## Sheets that contain selenium: effective electron mass and mean nearest-neighbour distance

For each of 6 sheets that contain selenium, the table gives effective electron mass and mean nearest-neighbour distance. The values come from calculations with vdW-DF-C09, carried out in SIESTA 5.4.2.

| crystal | electron mass (mₑ) | mean nearest-neighbour distance (Å) |
|---|---|---|
| TiSeS | 0.830 | 2.450 |
| MoSeS | 0.633 | 2.457 |
| In4SeS3 | 0.229 | 2.564 |
| In2SeS | 0.215 | 2.581 |
| In4Se3S | 0.199 | 2.627 |
| InSe | 0.186 | 2.668 |

The ranking by effective electron mass is the exact reverse of the ranking by mean nearest-neighbour distance. The effective electron mass is largest for TiSeS (0.830 mₑ) and smallest for InSe (0.186 mₑ).